## Crystals with the cubic perovskite structure: minimum direct gaps

Below are minimum direct gaps of 10 crystals with the cubic perovskite structure. None of the values is measured. They were computed in GPAW with HSE06@PBE. Structure relaxation used a different method: PBE. The mean atomic mass is not a calculated result. It follows from the formula.

<table>
<tr><th>crystal</th><th>mean atomic mass (u)</th><th>minimum direct gap (eV)</th></tr>
<tr><td>KZnF3</td><td>32.29</td><td>7.399</td></tr>
<tr><td>RbZnF3</td><td>41.57</td><td>7.060</td></tr>
<tr><td>LaAlO3</td><td>42.78</td><td>5.315</td></tr>
<tr><td>CsCaF3</td><td>46.00</td><td>9.041</td></tr>
<tr><td>CaHfO3</td><td>53.31</td><td>5.761</td></tr>
<tr><td>KTaO3</td><td>53.61</td><td>4.502</td></tr>
<tr><td>CsNbO3</td><td>54.76</td><td>3.067</td></tr>
<tr><td>PbZrO3</td><td>69.28</td><td>3.478</td></tr>
<tr><td>RbGeI3</td><td>107.76</td><td>1.130</td></tr>
<tr><td>CsSnI3</td><td>126.46</td><td>0.955</td></tr>
</table>

The largest minimum direct gap belongs to CsCaF3, at 9.041 eV. The smallest belongs to CsSnI3, at 0.955 eV. The mean atomic mass and the minimum direct gap tend to move in opposite directions. Crystals with a higher mean atomic mass mostly have a smaller minimum direct gap. CsCaF3 and RbZnF3 form an exception. CsCaF3 has a higher mean atomic mass (46.00 u against 41.57 u). Its minimum direct gap is larger all the same (9.041 eV against 7.060 eV). The 3 crystals that contain fluorine have a mean minimum direct gap of 7.833 eV. The others average 3.458 eV.